**Films that contain lead: electron affinity, minimum direct gap, mean nearest-neighbour distance and surface energy**

For 9 films that contain lead, the electron affinity, minimum direct gap, mean nearest-neighbour distance and surface energy were calculated with LDA, using CP2K 2026.2. The results are gathered in the table below.

| crystal | crystal structure | film | electron affinity (eV) | minimum direct gap (eV) | mean nearest-neighbour distance (Å) | surface energy (J/m²) |
|---|---|---|---|---|---|---|
| CdPbSeS(11-20) | R3m | 8.0 Å | 3.68 | 1.76 | 2.59 | 0.4 |
| SnPbTeSe(11-20) | R3m | 4.4 Å | 3.93 | 1.11 | 2.78 | 0.3 |
| Pb2SeS(11-20) | R3m | 8.4 Å | 3.79 | 1.09 | 2.72 | 0.4 |
| PbS(001) | rock salt | 11.7 Å | 3.56 | 1.03 | 2.68 | 0.3 |
| PbSnS2(110) | P4/mmm | 11.8 Å | 3.56 | 0.92 | 2.60 | 0.3 |
| SiGePbC(11-20) | P3m1 | 3.8 Å | 4.12 | 0.79 | 1.98 | 0.9 |
| SiGe2Pb(11-20) | P3m1 | 8.3 Å | 4.44 | 0.72 | 2.43 | 0.9 |
| SnPb2S3(001) | Immm | 12.4 Å | 3.73 | 0.54 | 2.69 | 0.5 |
| Pb4SeS3(10-10) | R-3m | 6.1 Å | 4.45 | 0.40 | 2.67 | 0.6 |

A similar electron affinity does not mean a similar surface energy. SiGe2Pb(11-20) (4.44 eV) and Pb4SeS3(10-10) (4.45 eV) show this, with surface energies of 0.9 J/m² and 0.6 J/m². There is a tendency in the table for the surface energy to be higher where the electron affinity is larger. The tendency is not without exceptions. Compare SnPbTeSe(11-20) with CdPbSeS(11-20): the electron affinity of SnPbTeSe(11-20), 3.93 eV, is larger than the 3.68 eV of CdPbSeS(11-20), and yet the surface energy of SnPbTeSe(11-20), 0.3 J/m², is lower than that of CdPbSeS(11-20), 0.4 J/m². If we take the 6 crystals that contain sulfur, their mean electron affinity is 3.79 eV. For the remaining crystals it is 4.16 eV.